The table below lists the gap between filled and empty levels and defect formation energy of 14 point defects in crystals that contain silicon, all calculated with PBEsol in the unnamed code.

| crystal | crystal structure | defect | gap between filled and empty levels (eV) | defect formation energy (eV) |
|---|---|---|---|---|
| Si3GeO8 | Cmmm | O vacancy (site 3 of 3), cell of 23 atoms | 3.53 | 4.9 |
| HfSiO4 | Pmn2_1 | O interstitial, cell of 49 atoms | 2.79 | 1.8 |
| Si3SnO8 | Immm | O vacancy (site 2 of 3), cell of 47 atoms | 2.41 | 6.4 |
| ZrHf2Si3N8 | P1 | Si-on-Hf antisite (site 1 of 2), cell of 28 atoms | 2.31 | 2.3 |
| TiSi3O8 | P2/m | O interstitial, cell of 49 atoms | 1.22 | 2.8 |
| HfSiC2 | Cm | Hf-on-Si antisite (site 3 of 4), cell of 32 atoms | 0.61 | −0.5 |
| Mg3ZnSi4N8 | P1 | N vacancy (site 4 of 8), cell of 31 atoms | 0.36 | 5.5 |
| Si5SnC6 | P3m1 | C vacancy (site 5 of 6), cell of 47 atoms | 0.02 | 3.7 |
| Si | diamond | Si interstitial, cell of 55 atoms | 0.00 | 3.0 |
| SiC | P6_3mc | Co interstitial, cell of 73 atoms | 0.00 | 4.5 |
| Co2SiGe | P2_1 | Si-on-Co antisite (next to 6 Co, 3 Ge and 4 Si), cell of 32 atoms | 0.00 | 3.2 |
| K6Si2O7 | P2_1/c | H interstitial, cell of 31 atoms | 0.00 | 2.0 |
| SiGe3Sn2N8 | R3m | H interstitial, cell of 29 atoms | 0.00 | 1.2 |
| Si2GeN4 | P1 | N vacancy (site 9 of 16), cell of 27 atoms | 0.00 | 4.2 |

The defect formation energy ranges from −0.5 eV for the Hf-on-Si antisite in HfSiC2 to 6.4 eV for the O vacancy in Si3SnO8. Within this set, the gap between filled and empty levels of a crystal gives little indication of its defect formation energy. The 3 crystals that contain hafnium have a mean defect formation energy of 1.2 eV, while the mean for the remaining crystals is 3.8 eV.

Here the defects carry no charge, and each energy refers to exchange of atoms with the pure elements.